Calculated minimum direct gaps of crystals that contain lutetium

Below are calculated values for 12 crystals that contain lutetium. The table gives the minimum direct gaps, computed with LDA in GPAW 26.7.0. All structures come from an earlier relaxation with PBE. Unlike the other columns, the mean atomic mass was not calculated. It is taken from the formula.

\begin{tabular}{lrrr}
\hline
crystal & structure & minimum direct gap (eV) & mean atomic mass (u) \\
\hline
K2LaLuS4 & C2/m & 2.34 & 65.0 \\
LaLu2YO6 & P-3m1 & 3.02 & 67.4 \\
SrLuCuS3 & Cmcm & 1.42 & 70.4 \\
Na2LaLuS4 & C2/m & 2.34 & 61.0 \\
LuScSi2O7 & C2 & 4.58 & 35.3 \\
LuYAl2O6 & R32 & 5.16 & 41.4 \\
LuScBi2O6 & P3m1 & 1.62 & 73.4 \\
La2LuAlO6 & P3m1 & 2.55 & 57.6 \\
LuYTa2O8 & P2 & 4.29 & 62.8 \\
Lu2YAl3O9 & Cmmm & 3.51 & 44.3 \\
LaLuO3 & C2/m & 3.83 & 72.4 \\
Rb2LaLuS4 & C2/m & 2.30 & 76.6 \\
\hline
\end{tabular}

The minimum direct gap and the mean atomic mass tend to move in opposite directions. A larger minimum direct gap usually comes with a lower mean atomic mass. Compare LaLuO3 with Na2LaLuS4. The minimum direct gap is 3.83 eV for LaLuO3 and 2.34 eV for Na2LaLuS4. The mean atomic mass is 72.4 u for LaLuO3 and 61.0 u for Na2LaLuS4, so it is higher for the crystal with the larger minimum direct gap. Of the crystals in the table, 4 contain sulfur. They average 2.10 eV in minimum direct gap. The remaining crystals average 3.57 eV. At the top of the range in minimum direct gap is LuYAl2O6, with 5.16 eV. At the bottom is SrLuCuS3, with 1.42 eV.

The calculations give no answer on whether all these crystals can be made. Some of them are only hypothetical.